## Calculated density and Fermi velocity for elemental crystals

For 9 elemental crystals, the table gives the density and Fermi velocity as calculated with OFR2 in VASP.

```
crystal  structure  density (g/cm³)  mean Fermi velocity (×10⁵ m/s)
Ir             hcp           22.467                           5.282
Pt             hcp           21.271                           3.608
Rh             fcc           12.607                           6.181
Ru             hcp           12.533                           6.505
Ag             bcc           10.595                          13.824
Ni             fcc            9.384                           3.040
Fe             bcc            8.514                           4.160
Sn        I4_1/amd            7.331                          12.709
Ba             bcc            3.693                           3.752
```

We find the highest density for Ir, at 22.467 g/cm³, and the lowest density for Ba, at 3.693 g/cm³. Knowing the Fermi velocity of a crystal in this table tells us little about its density.